We calculate the minimum optical phonon frequency and elastic constant C33 of 13 crystals of space group P6_3/mmc with MACE-MPA-0, using MACE, and collect the values in the table below.

| crystal | min. optical phonon at Γ (cm⁻¹) | C33 (GPa) |
|---|---|---|
| CrMoN2 | 126.46 | 810.7 |
| ScHfSi | 105.51 | 245.5 |
| CrBeN2 | 102.57 | 579.1 |
| Ti2Al3C4 | 72.84 | 314.2 |
| LaLuO3 | 54.95 | 203.2 |
| Ta2Al3C4 | 42.05 | 309.2 |
| Ta3RuC2 | 40.30 | 385.7 |
| Mg2In2O5 | 39.94 | 186.4 |
| Li2GeC | 34.52 | 120.0 |
| Ta4Al3C6 | 29.43 | 371.7 |
| KBa3Ru2O9 | -40.13 | 107.0 |
| YAlRu3Si | -60.15 | 242.6 |
| VHI | -195.58 | 60.5 |

Of all entries, CrMoN2 reaches the highest minimum optical phonon frequency (126.46 cm⁻¹), while VHI shows the lowest (-195.58 cm⁻¹). A higher minimum optical phonon frequency tends to go with a higher elastic constant C33 in this table. LaLuO3 departs from this tendency: its minimum optical phonon frequency is higher than that of Ta4Al3C6 (54.95 cm⁻¹ against 29.43 cm⁻¹), yet its elastic constant C33 is lower (203.2 GPa against 371.7 GPa). We report imaginary phonon frequencies as negative numbers in the table. A structure with one or more of them is not stable in this form.